This table holds calculated band gaps for 9 crystals that contain oxygen. The method was WC, and the program was ABINIT 10.8.3. Structures come from an earlier relaxation with LDA. The mean atomic masses are fixed by the formulas and were not calculated.

| crystal | band gap (eV) | mean atomic mass (u) |
|---|---|---|
| HfWO4 (I-4m2) | 0.000 | 71.1 |
| BaPbO3 (cubic perovskite) | 0.000 | 78.5 |
| WO2 (rutile) | 0.000 | 71.9 |
| BaSnO3 (cubic perovskite) | 1.010 | 60.8 |
| BaZrO3 (cubic perovskite) | 3.172 | 55.3 |
| ZrO2 (rutile) | 3.651 | 41.1 |
| ZrO2 (I4_1/amd) | 3.952 | 41.1 |
| HfO2 (rutile) | 3.969 | 70.2 |
| SiO2 (rutile) | 5.589 | 20.0 |

Broadly, mean atomic mass falls as band gap rises. HfO2 and BaZrO3 go against this tendency. The band gap of HfO2 is 3.969 eV and that of BaZrO3 is 3.172 eV, but the mean atomic mass of HfO2, 70.2 u, is higher than that of BaZrO3, 55.3 u. Split by whether they contain zirconium, the crystals give mean band gaps of 3.592 eV for the 3 that do and 1.761 eV for the others.